**Crystals of two elements compared by volume per atom and formation energy**

With MACE-MPA-0 in MACE 0.3.16, we calculate the volume per atom and formation energy of 12 crystals of two elements and list them below.

| crystal | volume per atom (Å³) | formation energy (eV/atom) |
|---|---|---|
| TaRu (CsCl type) | 15.895 | −0.281 |
| Ti3C2 (P6_3/mmc) | 12.596 | −0.733 |
| MoC (rock salt) | 10.330 | 0.167 |
| Cr2C (CdI2 type) | 9.736 | −0.092 |
| La2Sb (I4/mmm) | 32.858 | −0.917 |
| ZrSi (Cmcm) | 17.577 | −0.943 |
| RhIr5 (Pmm2) | 14.370 | 0.056 |
| GaCu3 (Pmmm) | 12.749 | −0.067 |
| MnFe3 (P4/mmm) | 11.402 | 0.058 |
| ScZr3 (Cu3Au type) | 23.143 | 0.027 |
| Ti8O13 (R-3) | 11.777 | −3.077 |
| Si5Ge (Imm2) | 20.882 | 0.006 |

The formation energy does not follow the volume per atom in any clear way across these crystals. The formation energy is highest for MoC and lowest for Ti8O13: 0.167 eV/atom against −3.077 eV/atom.